# Results for sheets that contain iodine: layer spacing, mean nearest-neighbour distance, band gap and energy above the bulk

Listed below are the layer spacing, mean nearest-neighbour distance, band gap and energy above the bulk of 7 sheets that contain iodine, as calculated with vdW-DF-cx in SIESTA.

\begin{tabular}{lrrrrr}
\hline
crystal & form & layer spacing (Å) & mean nearest-neighbour distance (Å) & band gap (eV) & energy above the bulk (J/m²) \\
\hline
LaI3 & 2 layers & 6.9778 & 3.1661 & 2.886 & 0.210 \\
PbIBr & 3 layers & 6.6948 & 3.1216 & 2.347 & 0.258 \\
La2TeI2 & 2 layers & 10.8728 & 3.2010 & 0.000 & 0.278 \\
LaIO & 2 layers & 8.9723 & 2.7495 & 3.305 & 0.302 \\
PbIF & 2 layers & 8.8055 & 2.8377 & 1.913 & 0.332 \\
Hg2PI & 3 layers & 7.5809 & 2.6124 & 0.000 & 0.373 \\
TaIN & 2 layers & 11.3640 & 2.3680 & 0.000 & 0.492 \\
\hline
\end{tabular}

Of all crystals here, LaI3 comes out with the lowest energy above the bulk, 0.210 J/m². At the other end is TaIN, with 0.492 J/m². On the whole, a higher energy above the bulk tends to come with a smaller mean nearest-neighbour distance. An exception: La2TeI2 has an energy above the bulk of 0.278 J/m² and LaI3 one of 0.210 J/m², so the energy above the bulk of La2TeI2 is higher. Even so, the mean nearest-neighbour distance of La2TeI2 (3.2010 Å) is larger than that of LaI3 (3.1661 Å). The mean energy above the bulk is 0.263 J/m² for the 3 crystals that contain lanthanum and 0.364 J/m² for all others.